# Calculated longitudinal speed of sound, elastic constant C44 and maximum zone-centre phonon frequency without LO shift for crystals of four elements

This section reports calculated values of the longitudinal speed of sound, elastic constant C44 and maximum zone-centre phonon frequency without LO shift for 11 crystals of four elements. All calculations were carried out in UPET at the PET-OMat-S level.

\begin{tabular}{lrrr}
\hline
crystal & longitudinal speed of sound (km/s) & C44 (GPa) & max. phonon at Γ, no LO shift (cm⁻¹) \\
\hline
MgAlInO4 (R3m) & 7.2 & 70.3 & 686 \\
Al4Co2CuRu (I4/mmm) & 6.6 & 122.1 & 374 \\
Hf2Nb2VN5 (I4/mmm) & 6.6 & 86.3 & 633 \\
Hf3VWC5 (R3m) & 6.4 & 202.7 & 681 \\
Al5GaAs3N3 (P3m1) & 6.2 & 45.0 & 647 \\
Al2InAsP2 (I-4m2) & 5.8 & 49.8 & 412 \\
MnGaPtRu (F-43m) & 4.9 & 107.0 & 222 \\
Hf2CoCuGe2 (R3m) & 4.8 & 73.4 & 246 \\
NiPd2WSi2 (P3m1) & 4.5 & 19.1 & 285 \\
AlInAu2O4 (R-3m) & 4.5 & 23.0 & 660 \\
Al3GaIn2Sb6 (P3m1) & 4.0 & 19.6 & 306 \\
\hline
\end{tabular}

The highest elastic constant C44 in the table belongs to Hf3VWC5 (202.7 GPa), whereas the lowest elastic constant C44 is found for NiPd2WSi2 (19.1 GPa). Crystals with a higher longitudinal speed of sound tend to have a higher elastic constant C44 as well, although the relation is not strict. The trend does not hold for all pairs. The longitudinal speed of sound of MgAlInO4 is higher than that of Hf3VWC5 (7.2 km/s against 6.4 km/s), but its elastic constant C44 is lower (70.3 GPa against 202.7 GPa). A comparison of group means shows that the 3 crystals that contain hafnium average 120.8 GPa in elastic constant C44, and the others 57.0 GPa.